The table below lists the Poisson's ratio, Young's modulus, minimum direct gap and elastic constant C33 of 16 crystals of space group I4/mmm. All values were calculated with PBEsol in Quantum ESPRESSO.

```
crystal    Poisson's ratio  Young's modulus (GPa)  minimum direct gap (eV)  C33 (GPa)
Sc3InN4              0.221                    340                     0.63     361.65
Ca2ZnN2              0.269                    122                     1.05     239.23
Mg4ZnO5              0.222                    274                     3.64     286.28
Sr3Al2O6             0.264                    186                     2.28     237.46
K3BrCl2              0.272                     24                     4.68      40.90
Na2PtH4              0.275                     34                     2.09      48.45
Al2Os                0.200                    361                     1.23     354.86
K2MgF4               0.270                     70                     6.76      91.76
K2SrSb2O7            0.258                    135                     0.98     136.61
Sc2GaN3              0.220                    355                     0.40     369.86
Ba2ZnN2              0.315                     66                     0.44     135.18
Ca2BeN2              0.300                    111                     1.07     228.48
Ag3BrCl2             0.424                     25                     2.23      82.81
SrCu2Se2             0.347                     64                     0.85     120.24
Sr2ZnN2              0.280                     96                     0.81     183.71
K2SrNb2O7            0.269                    144                     1.93     137.31
```

There is a tendency in the table: where the elastic constant C33 is higher, the Young's modulus is usually higher as well. It is a tendency, not a strict law, so some crystals may not follow it. We can see an exception when we compare Ca2ZnN2 with K2SrNb2O7. Ca2ZnN2 has the higher elastic constant C33 (239.23 GPa against 137.31 GPa), and yet its Young's modulus of 122 GPa is lower than the 144 GPa of K2SrNb2O7. We find another exception in Ca2BeN2 and K2SrSb2O7. Although the elastic constant C33 is higher for Ca2BeN2 (228.48 GPa) than for K2SrSb2O7 (136.61 GPa), the Young's modulus of Ca2BeN2, 111 GPa, is lower than that of K2SrSb2O7, which is 135 GPa.